## Films with (11-20) faces and their calculated density of states near the Fermi level and net spin moment per atom

In a series of SIESTA 5.4.2 calculations with PBE, the density of states near the Fermi level and net spin moment per atom were determined for 14 films with (11-20) faces, and the table summarizes the outcome. The geometries entering the calculations had been obtained earlier by relaxation with PBEsol.

| crystal | crystal structure | film | DOS within 0.2 eV of the Fermi level (states/eV per atom) | net moment per atom (μB) |
|---|---|---|---|---|
| NiCu3(11-20) | R-3m | 7.5 Å | 0.590 | 0.1 |
| AlCo(11-20) | WC type | 4.1 Å | 1.296 | 0.4 |
| Sc2V(11-20) | P-6m2 | 4.7 Å | 1.465 | 0.6 |
| CoNiCu(11-20) | P3m1 | 4.9 Å | 1.112 | 0.8 |
| CoCu(11-20) | WC type | 8.6 Å | 0.987 | 0.8 |
| CaMn2P2(11-20) | P-3m1 | 7.5 Å | 0.647 | 0.9 |
| CoAg(11-20) | R-3m | 5.3 Å | 1.141 | 0.9 |
| Co2Ni2Pt(11-20) | R3m | 5.1 Å | 1.333 | 1.1 |
| CoPd(11-20) | WC type | 9.3 Å | 1.223 | 1.1 |
| CoPt(11-20) | WC type | 6.7 Å | 1.342 | 1.2 |
| CoRh(11-20) | WC type | 9.2 Å | 1.265 | 1.3 |
| FePd(11-20) | R-3m | 5.3 Å | 0.855 | 1.7 |
| FeNi(11-20) | WC type | 7.4 Å | 1.013 | 1.7 |
| Cr3Te2Se(11-20) | P-6m2 | 3.8 Å | 0.315 | 2.0 |

The values of density of states near the Fermi level give no useful indication of the net spin moment per atom within this set of crystals. The density of states near the Fermi level spans a range from 0.315 states/eV per atom for Cr3Te2Se(11-20) up to 1.465 states/eV per atom for Sc2V(11-20).